Calculated density and density of states near the Fermi level for crystals of two elements

We calculated the density and density of states near the Fermi level of 14 crystals of two elements with TPSS, using VASP. The results are collected in the table. The mean atomic mass in the table was taken from the formula, not calculated.

| crystal | structure | density (g/cm³) | mean atomic mass (u) | DOS within 0.2 eV of the Fermi level (states/eV per atom) |
|---|---|---|---|---|
| SiSn3 | R3m | 5.01 | 96.05 | 0.1 |
| MoSi2 | I4/mmm | 6.31 | 50.71 | 0.1 |
| YP | rock salt | 4.36 | 59.94 | 0.1 |
| Si3C | P3m1 | 2.72 | 24.07 | 0.2 |
| PdSn | Pnma | 9.74 | 112.56 | 0.2 |
| BaC2 | P6/mmm | 7.19 | 53.78 | 0.3 |
| ZrAl3 | I4/mmm | 4.16 | 43.04 | 0.3 |
| LaH2 | fluorite | 5.25 | 46.98 | 0.3 |
| TiAl3 | Cu3Au type | 3.46 | 32.20 | 0.6 |
| NiBi | NiAs type | 11.55 | 133.84 | 0.6 |
| NiW3 | Cu3Au type | 17.27 | 152.55 | 0.8 |
| ZrSe | rock salt | 6.88 | 85.10 | 0.8 |
| MnCo | CsCl type | 8.37 | 56.94 | 0.8 |
| TiAg3 | Cu3Au type | 8.84 | 92.87 | 1.4 |

The density ranged from 2.72 g/cm³ for Si3C to 17.27 g/cm³ for NiW3. In most cases, the crystals with the higher mean atomic mass also showed the higher density. Comparing SiSn3 with BaC2 gave an exception. SiSn3 had a higher mean atomic mass, 96.05 u against 53.78 u, and still a density that was lower, 5.01 g/cm³ against 7.19 g/cm³. Although the atoms of SiSn3 were heavier, it was the less dense of the two, because they took up more room: 31.8 Å³ per atom against 12.4 Å³ for BaC2. The trend also failed for YP and MoSi2. Although YP had a higher mean atomic mass than MoSi2 (59.94 u vs. 50.71 u), the density of YP (4.36 g/cm³) was lower than that of MoSi2 (6.31 g/cm³). The volume per atom of YP was 22.8 Å³, against 13.3 Å³ for MoSi2. This extra room outweighed the heavier atoms and made YP the less dense crystal.